Computed values for films that contain platinum: density of states near the Fermi level and work function

The table lists the density of states near the Fermi level and work function of 15 films that contain platinum. All values were calculated with revPBE in SIESTA. A separate method, PBEsol, was used earlier to relax the structures.

```
crystal,crystal structure,film,DOS within 0.2 eV of the Fermi level (states/eV per atom),work function (eV)
YZnPt(110),I4mm,12.4 Å,0.455,2.85
GaInPt(110),half-Heusler,8.7 Å,0.387,4.02
PtIrSiGe(010),P2_1/m,5.4 Å,0.475,4.44
PtGe2(010),Pnnm,12.4 Å,0.425,4.34
Pt2SiGe(010),P2_1/m,5.5 Å,0.447,4.56
AlCo2Pt(110),Pmmm,8.5 Å,1.289,4.59
Fe2Ni3Pt3(111),–,"8 Å, Pt at the surface",0.716,5.11
Mn6Fe9Pt5(111),–,"11 Å, Mn at the surface",1.076,4.42
AlPt(001),P2_13,9.7 Å,0.284,4.29
Fe9Pt5Ru6(111),–,"11 Å, Ru at the surface",1.319,5.02
PdPtSiGe(010),Pmc2_1,18.3 Å,0.320,4.00
Fe3Pt(111),–,"11 Å, Fe at the surface",1.136,4.64
CoCuPt2(110),Pmmm,6.5 Å,1.012,4.91
NiPtSi2(100),Pmn2_1,3.5 Å,0.723,4.81
ZrPtSi2(010),Pmc2_1,13.8 Å,0.630,2.28
```

The work function ranges from 2.28 eV for ZrPtSi2(010) to 5.11 eV for Fe2Ni3Pt3(111). Crystals with a higher density of states near the Fermi level mostly have a larger work function as well. This is a tendency, not a strict rule.

AlCo2Pt(110) is an exception. Its density of states near the Fermi level is higher than that of Fe2Ni3Pt3(111) (1.289 states/eV per atom against 0.716 states/eV per atom). Yet its work function, 4.59 eV, is smaller than that of Fe2Ni3Pt3(111), 5.11 eV. A further exception is given by ZrPtSi2(010) and PtGe2(010). The density of states near the Fermi level of ZrPtSi2(010) is higher, 0.630 states/eV per atom compared with 0.425 states/eV per atom. Its work function, however, is smaller: 2.28 eV for ZrPtSi2(010), 4.34 eV for PtGe2(010). If only the 4 crystals that contain iron are taken, the mean work function is 4.80 eV. For the others, the mean is 4.10 eV.